Band gap and density of crystals that contain arsenic: calculated values

For 13 crystals that contain arsenic, the band gap and density were calculated with GPAW 26.7.0 at the MS2 level. The results are given in the table. The column for the mean atomic mass is given by the formula and does not depend on the calculations.

| crystal | structure | band gap (eV) | density (g/cm³) | mean atomic mass (u) |
|---|---|---|---|---|
| AlAs | zinc blende | 1.802 | 3.683 | 51.0 |
| NaBeAs | P6_3/mmc | 1.705 | 3.181 | 35.6 |
| GaAl3As4 | P-43m | 1.538 | 4.072 | 56.3 |
| BAs | wurtzite | 1.470 | 5.237 | 42.9 |
| MgGeAs2 | I-42d | 1.271 | 4.153 | 61.7 |
| Al2SbAs | P3m1 | 0.908 | 3.998 | 62.7 |
| BaLiAs | P-6m2 | 0.827 | 4.501 | 73.1 |
| KSnAs | P6_3mc | 0.783 | 4.114 | 77.6 |
| AlGaIn2As4 | P-42m | 0.705 | 5.115 | 78.3 |
| Ga2InAsP2 | P3m1 | 0.611 | 4.698 | 65.2 |
| CdAs2 | I4_122 | 0.568 | 5.865 | 87.4 |
| InB3As4 | P-43m | 0.171 | 5.491 | 55.9 |
| AlAs | NiAs type | 0.000 | 4.714 | 51.0 |

Among the crystals listed, the density is highest for CdAs2, at 5.865 g/cm³, and lowest for NaBeAs, at 3.181 g/cm³. The band gap and the density are found to change in opposite directions in most cases. A departure from this tendency is seen for BAs and KSnAs. Although the band gap of BAs (1.470 eV) is larger than that of KSnAs (0.783 eV), its density is higher, at 5.237 g/cm³ against 4.114 g/cm³. An exception is likewise recorded for CdAs2 relative to AlAs (NiAs type). The larger band gap belongs to CdAs2, at 0.568 eV against 0.000 eV, yet a density of 5.865 g/cm³ is obtained for CdAs2, which is higher than the 4.714 g/cm³ of AlAs (NiAs type). A mean density of 5.101 g/cm³ is obtained for the 3 crystals that contain indium, compared with 4.352 g/cm³ for the rest.